The table lists the effective electron mass and mean nearest-neighbour distance of 7 crystals that contain aluminium, calculated with PBEsol in the unnamed code.

<table>
<tr><th>crystal</th><th>electron mass (mₑ)</th><th>mean nearest-neighbour distance (Å)</th></tr>
<tr><td>ScAlO3 (cubic perovskite)</td><td>0.6</td><td>1.95</td></tr>
<tr><td>LiAl5O8 (Pmna)</td><td>0.4</td><td>1.83</td></tr>
<tr><td>LaAl2AsO6 (R32)</td><td>0.3</td><td>1.97</td></tr>
<tr><td>ZnAlInO4 (Imma)</td><td>0.3</td><td>1.97</td></tr>
<tr><td>Al7Sb6As (R3m)</td><td>0.1</td><td>2.62</td></tr>
<tr><td>ScAl2SbO6 (R3)</td><td>0.8</td><td>1.94</td></tr>
<tr><td>Al5Ga3As4P4 (Cm)</td><td>0.2</td><td>2.36</td></tr>
</table>

A larger effective electron mass tends to accompany a smaller mean nearest-neighbour distance, though not in every case. Contrary to this tendency, the mean nearest-neighbour distance of ScAlO3 (1.95 Å) is larger than that of LiAl5O8 (1.83 Å), even though the effective electron mass of ScAlO3 (0.6 mₑ) is larger than that of LiAl5O8 (0.4 mₑ). Of the crystals listed, ScAl2SbO6 has the largest effective electron mass (0.8 mₑ) and Al7Sb6As the smallest (0.1 mₑ).